The following table gives the mean nearest-neighbour distance, Drude plasma energy and c-axis product of resistivity and mean free path for 8 crystals of space group P4/mmm. The values are results of optB86b-vdW calculations run in VASP 6.6.1. Mean atomic masses are also listed. They follow from the formula of each crystal rather than from the calculations.

| crystal | mean atomic mass (u) | mean nearest-neighbour distance (Å) | Drude plasma energy (eV) | c-axis product of resistivity and mean free path (×10⁻¹⁶ Ω m²) |
|---|---|---|---|---|
| NbIr | 143 | 2.8004 | 7.81 | 6.135 |
| CuIr | 128 | 2.6523 | 7.38 | 5.665 |
| AgPt | 151 | 2.7718 | 6.77 | 16.578 |
| NiW | 121 | 2.6475 | 6.48 | 10.654 |
| AlRu2Si | 64 | 2.5379 | 6.47 | 9.913 |
| AgRh | 105 | 2.7044 | 6.41 | 8.316 |
| ZnNi | 62 | 2.5050 | 6.34 | 6.464 |
| NiCu | 61 | 2.4863 | 5.81 | 9.097 |

The Drude plasma energy and the mean atomic mass show a broad tendency to go together. Crystals with a higher Drude plasma energy mostly also have a higher mean atomic mass. The trend does not hold for all pairs. The Drude plasma energy of NbIr is higher than that of AgPt (7.81 eV against 6.77 eV), but its mean atomic mass is lower (143 u against 151 u). Among the entries, NbIr has the highest Drude plasma energy, at 7.81 eV, and NiCu has the lowest Drude plasma energy, at 5.81 eV. Taken as a group, the 3 crystals that contain nickel have a mean Drude plasma energy of 6.21 eV, against 6.97 eV for the rest of the table. With a Drude plasma energy of 6.48 eV, NiW is nearly matched by AlRu2Si (6.47 eV) in this respect, yet the mean atomic mass differs markedly, being 121 u for NiW and 64 u for AlRu2Si.